**Defect formation energy and gap between filled and empty levels of point defects in crystals that contain sulfur, calculated values**

I calculated the defect formation energy and gap between filled and empty levels of 8 point defects in crystals that contain sulfur with PBE+D3(BJ) in VASP. The results are in the table.

| crystal | crystal structure | defect | defect formation energy (eV) | gap between filled and empty levels (eV) |
|---|---|---|---|---|
| TiSnSe3S | P3m1 | H interstitial, cell of 25 atoms | 0.080 | 0.000 |
| Hf5Se3S7 | P3m1 | Hf vacancy (site 3 of 5), cell of 44 atoms | 6.598 | 0.025 |
| Ga8Se7S | P3m1 | Se vacancy (site 4 of 7), cell of 47 atoms | 2.778 | 0.367 |
| Ga2SeS | P3m1 | Se vacancy (site 1 of 4), cell of 47 atoms | 2.538 | 0.566 |
| As2S3 | C2/m | As vacancy (6-fold site), cell of 29 atoms | 2.311 | 0.000 |
| Hf2Se3S | P3m1 | Hf interstitial, cell of 25 atoms | -1.299 | 0.000 |
| Sb2S3 | R-3m | Sb vacancy, +1.5% biaxial strain in the (0001) plane, cell of 34 atoms | 1.187 | 0.000 |
| SnSeS | P3m1 | Se vacancy (site 1 of 4), cell of 35 atoms | 1.300 | 0.333 |

The Hf vacancy in Hf5Se3S7 has the highest defect formation energy in the table (6.598 eV). The lowest defect formation energy belongs to the Hf interstitial in Hf2Se3S (-1.299 eV). On the whole, the defect formation energy is higher where the gap between filled and empty levels is larger. An exception is the Se vacancy in Ga2SeS: its gap between filled and empty levels is larger than that of the Hf vacancy in Hf5Se3S7 (0.566 eV against 0.025 eV), yet its defect formation energy is lower (2.538 eV against 6.598 eV).